For 13 crystals of space group Amm2 that contain oxygen, the mean nearest-neighbour distance and band gap were calculated with PBEsol, using VASP. The results are given in the following table.

| crystal | mean nearest-neighbour distance (Å) | band gap (eV) |
|---|---|---|
| Ce4Se3O4 | 2.46 | 0.000 |
| Sc3BiS2O4 | 2.27 | 1.582 |
| Ti2S3O | 2.17 | 0.000 |
| NaLaHf2O6 | 2.13 | 3.661 |
| TlSn2SbO6 | 2.10 | 0.866 |
| Hf3WO8 | 2.07 | 0.000 |
| ZrHf2NbO8 | 2.05 | 0.000 |
| ScZr2TlO6 | 2.02 | 3.271 |
| VPb2BiO6 | 1.99 | 1.249 |
| ScGe2BiO6 | 1.99 | 0.000 |
| MgGeO2 | 1.98 | 0.962 |
| MgCuO2 | 1.98 | 0.000 |
| Mg2CrWO8 | 1.76 | 2.592 |

The mean nearest-neighbour distance did not follow the band gap in any recognizable way among these crystals. The mean nearest-neighbour distance ranged from 1.76 Å for Mg2CrWO8 to 2.46 Å for Ce4Se3O4.